**Computed volume per atom and bulk modulus across elemental crystals**

The following table gives volume per atom and bulk modulus for each of 8 elemental crystals, as calculated at the r2SCAN+D3(BJ) level in the unnamed plane-wave code.

```
crystal,structure,volume per atom (Å³),bulk modulus (GPa)
Ta,bcc,17.8,207.80
Te,P3_121,34.4,22.16
Te,Pm-3m,31.8,57.21
Nb,bcc,17.7,182.56
Au,fcc,17.2,166.60
Pt,fcc,15.1,286.71
Se,P3_121,27.1,19.20
Mo,bcc,15.4,281.44
```

The bulk modulus and the volume per atom tend to move in opposite directions: a higher bulk modulus usually comes with a smaller volume per atom. An exception is found in Ta and Au. The bulk modulus is 207.80 GPa for Ta and 166.60 GPa for Au, so Ta has the higher bulk modulus, while its volume per atom, 17.8 Å³, is larger than that of Au, 17.2 Å³. At the upper end of the volume per atom column stands Te (P3_121) with 34.4 Å³. At the lower end stands Pt with 15.1 Å³.